Table of formation energy, density of states near the Fermi level and volume per atom for crystals of three elements

Below are PBE values of formation energy, density of states near the Fermi level and volume per atom for 12 crystals of three elements, all calculated with VASP 6.6.1.

| crystal | formation energy (eV/atom) | DOS within 0.2 eV of the Fermi level (states/eV per atom) | volume per atom (Å³) |
|---|---|---|---|
| YMg2B6 (Cmmm) | -0.277 | 0.190 | 10.52 |
| TaWC2 (R-3m) | -0.213 | 0.388 | 10.86 |
| LaTiO3 (cubic perovskite) | -3.199 | 0.426 | 12.38 |
| Ni3IrSi4 (Pm) | -0.554 | 0.275 | 12.89 |
| VMoP2 (Imm2) | -0.761 | 0.541 | 13.94 |
| ZnPt6Si (P4/mmm) | -0.350 | 0.650 | 14.98 |
| AgPtIr3 (R3m) | 0.174 | 1.218 | 15.25 |
| ZrNbGe2 (Immm) | -0.416 | 0.458 | 18.19 |
| LaTiGe3 (P6_3/mmc) | -0.718 | 0.266 | 20.63 |
| LiY6Ag (P-6m2) | 0.093 | 1.584 | 28.66 |
| La3CoBr3 (Pm-3m) | -1.199 | 1.115 | 31.47 |
| BaSrAs (I4/mmm) | -0.803 | 0.445 | 35.82 |

Of all entries, AgPtIr3 has the highest formation energy, at 0.174 eV/atom, and LaTiO3 the lowest formation energy, at -3.199 eV/atom. Compared across the table, density of states near the Fermi level and formation energy follow no evident pattern. The mean formation energy is -1.705 eV/atom among the 3 crystals that contain lanthanum and -0.345 eV/atom among the rest.